### Calculated formation energy and volume per atom of crystals that contain titanium

This table covers 7 crystals that contain titanium. For each of them it gives the formation energy and volume per atom. The values come from PET-OMat-S calculations run in UPET.

```
crystal,structure,formation energy (eV/atom),volume per atom (Å³)
Ti3Ta3SiGe2,P-62m,-0.5454,16.233
TiTaSi,P3_212,-0.4081,16.038
MgTiPt2,P4/mmm,-0.8886,15.852
TiSi2,Cmcm,-0.5557,14.387
Ti2Mo2CN,I-4m2,-0.6232,12.761
Hf2TiMoN4,P4mm,-1.4037,10.914
TiTaCN,R3m,-1.1335,10.544
```

The volume per atom ranges from 10.544 Å³ for TiTaCN to 16.233 Å³ for Ti3Ta3SiGe2. In most pairs of crystals, the one with the higher formation energy also has the larger volume per atom. TiTaSi does not fit this pattern when set beside Ti3Ta3SiGe2. Its formation energy is higher, -0.4081 eV/atom against -0.5454 eV/atom. Its volume per atom is smaller, 16.038 Å³ against 16.233 Å³. Taken together, the 3 crystals that contain nitrogen average 11.406 Å³ in volume per atom. The remaining crystals average 15.628 Å³.